I run r2SCAN calculations in the unnamed code for 9 crystals of space group R3 that contain oxygen, and the table shows the resulting lattice parameter a and effective hole mass.

```json
[
  {"crystal": "Na2Nb2S3O3", "a (Å)": 6.016, "hole mass (mₑ)": 0.887},
  {"crystal": "ScAlIn2O6", "a (Å)": 5.289, "hole mass (mₑ)": 1.577},
  {"crystal": "Li2TaAsO6", "a (Å)": 4.998, "hole mass (mₑ)": 2.194},
  {"crystal": "Zn4SiGe3O12", "a (Å)": 4.972, "hole mass (mₑ)": 2.374},
  {"crystal": "MgZnGeSnO6", "a (Å)": 5.137, "hole mass (mₑ)": 2.417},
  {"crystal": "NaTi2BiO6", "a (Å)": 5.462, "hole mass (mₑ)": 2.428},
  {"crystal": "NaHf2BiO6", "a (Å)": 5.699, "hole mass (mₑ)": 2.891},
  {"crystal": "MgTi2GeO6", "a (Å)": 5.171, "hole mass (mₑ)": 3.263},
  {"crystal": "NaZr2BiO6", "a (Å)": 5.731, "hole mass (mₑ)": 3.543}
]
```

The effective hole mass is largest for NaZr2BiO6, at 3.543 mₑ, and smallest for Na2Nb2S3O3, at 0.887 mₑ. Between the lattice parameter a and the effective hole mass, this table shows no clear relation.